Computed minimum direct gaps for crystals of space group P3m1

The table lists the minimum direct gaps of 8 crystals of space group P3m1, calculated with LDA in FLEUR. The crystal structures had been relaxed beforehand with r2SCAN+rVV10. Mean atomic mass is included as a quantity fixed by the formula, independent of the calculations.

| crystal | minimum direct gap (eV) | mean atomic mass (u) |
|---|---|---|
| PbBr2 | 2.3 | 122.3 |
| PbI2 | 2.1 | 153.7 |
| Mo2TeSe2S | 0.7 | 84.9 |
| ScGeBi3Se7 | 0.6 | 108.1 |
| Ge2BiSbTe5 | 0.5 | 123.8 |
| GeBi2Sb2S7 | 0.5 | 79.9 |
| GeBi2Sb2Te7 | 0.4 | 135.6 |
| GeBi2Sb2Se7 | 0.2 | 107.2 |

No clear relation between minimum direct gap and mean atomic mass is evident in this table. Of the crystals listed, 5 contain germanium. Their mean minimum direct gap is 0.4 eV, while that of the others is 1.7 eV. Of all entries, the minimum direct gap is largest for PbBr2, at 2.3 eV, and smallest for GeBi2Sb2Se7, at 0.2 eV. For GeBi2Sb2S7 0.5 eV, GeBi2Sb2Se7 0.2 eV, GeBi2Sb2Te7 0.4 eV, the minimum direct gap shows no steady trend as the varying element descends its group.